A look at density and volume per atom in crystals of space group P3m1 that contain nitrogen

Here are 13 crystals of space group P3m1 that contain nitrogen, with their density and volume per atom as calculated with PBEsol using the unnamed plane-wave code. The mean atomic mass is not a result of the calculations. It follows directly from the chemical formula.

| crystal | density (g/cm³) | mean atomic mass (u) | volume per atom (Å³) |
|---|---|---|---|
| Hf2NbCN2 | 11.9 | 81.65 | 11.35 |
| Al2PN | 2.7 | 24.74 | 14.94 |
| MgHfN2 | 7.8 | 57.70 | 12.32 |
| HfTaNb2N4 | 11.7 | 75.16 | 10.65 |
| AlGa7N8 | 5.8 | 39.19 | 11.26 |
| YAl2Ga3N6 | 5.0 | 36.34 | 12.03 |
| HfNb2Ru3N6 | 10.1 | 62.63 | 10.25 |
| Hf3Al2MoN2 | 10.0 | 89.17 | 14.77 |
| TiNbMo2N4 | 8.1 | 48.59 | 9.92 |
| YGaN2 | 5.3 | 46.66 | 14.62 |
| ScAl2Ga3N6 | 4.7 | 32.68 | 11.53 |
| InSbAsN | 6.1 | 81.38 | 22.29 |
| Al3GaP2N2 | 3.3 | 30.08 | 15.18 |

As a rule, density and mean atomic mass rise together in this table. HfTaNb2N4 and Hf3Al2MoN2 go against this tendency. HfTaNb2N4 has the higher density (11.7 g/cm³ against 10.0 g/cm³), yet its mean atomic mass is lower than that of Hf3Al2MoN2: 75.16 u compared with 89.17 u.

Why would Hf3Al2MoN2 be less dense than HfTaNb2N4 when its atoms are heavier? Its volume per atom is 14.77 Å³, against 10.65 Å³ for HfTaNb2N4, and that accounts for the difference. Looking at density alone, Hf2NbCN2 leads with 11.9 g/cm³, and Al2PN trails with 2.7 g/cm³.